Calculated minimum direct gap and mean nearest-neighbour distance for films with (100) faces

For 14 films with (100) faces, the minimum direct gap and mean nearest-neighbour distance were calculated with PBEsol using the unnamed code, and the results are collected below.

```
crystal           crystal structure    film  minimum direct gap (eV)  mean nearest-neighbour distance (Å)
Ga5Sb3As2(100)                 Imm2   4.2 Å                     1.26                                2.488
WO3(100)                     P4/ncc   7.9 Å                     1.92                                1.773
Na3VO4(100)                   I-42m   7.5 Å                     2.19                                1.887
Mg2Zn2HgSe5(100)              I-4m2   4.1 Å                     1.81                                2.433
Cd3Hg2SeS4(100)               I-4m2   4.2 Å                     1.45                                2.461
SrCu2SiS4(100)                I-42m   6.1 Å                     1.53                                2.286
AlAgHg2S4(100)                I-42m   8.6 Å                     1.64                                2.314
VSbO4(100)                    I-4m2   3.9 Å                     2.49                                1.799
Al2CuAgTe4(100)               I-42m  12.1 Å                     0.46                                2.557
CdSO4(100)                   Pmn2_1   6.5 Å                     3.40                                1.606
CdHg2Se2S(100)               Cmc2_1  19.2 Å                     0.44                                2.563
GaInSb2(100)                 Pmn2_1   8.9 Å                     0.81                                2.686
Pb3Te2S(100)                 I4/mmm   8.9 Å                     0.76                                2.925
SrCaO4(100)                    I422  12.1 Å                     2.51                                1.814
```

Of all the crystals listed, CdSO4(100) comes out with the largest minimum direct gap (3.40 eV), while CdHg2Se2S(100) has the smallest (0.44 eV). In general, where the mean nearest-neighbour distance is larger, the minimum direct gap is smaller, with some exceptions. Mg2Zn2HgSe5(100) does not fit this tendency. Its mean nearest-neighbour distance is larger than that of SrCu2SiS4(100) (2.433 Å against 2.286 Å), yet its minimum direct gap is larger (1.81 eV against 1.53 eV). For the 5 crystals that contain oxygen, the mean minimum direct gap is 2.50 eV, while the other crystals average 1.13 eV.